The 6 crystals that contain carbon in the table below are compared by their mean nearest-neighbour distance and effective electron mass. Every entry is a calculated value, obtained with BEEF-vdW as implemented in VASP 6.6.1. Calculations of this kind cannot show whether all of these crystals can actually be made, and some of them exist only on paper.

```
crystal    structure  mean nearest-neighbour distance (Å)  electron mass (mₑ)
ZnCdC2N4       P-3m1                               1.5066                0.66
ZnCN2           R-3m                               1.4789                0.63
CO2             Pnma                               1.1737                0.75
CO2             Pbcn                               1.1734                0.73
MgSn3C4N8       R-3m                               1.5437                0.62
ZnCdC2N4        R-3m                               1.5062                0.64
```

Of all the entries, MgSn3C4N8 shows the largest mean nearest-neighbour distance and CO2 (Pbcn) the smallest: 1.5437 Å against 1.1734 Å. Broadly speaking, effective electron mass and mean nearest-neighbour distance move in opposite directions in this table. The tendency does not hold everywhere. For ZnCdC2N4 (P-3m1), the effective electron mass is 0.66 mₑ, above the 0.63 mₑ of ZnCN2, but the mean nearest-neighbour distance of ZnCdC2N4 (P-3m1), 1.5066 Å, is larger than that of ZnCN2, 1.4789 Å.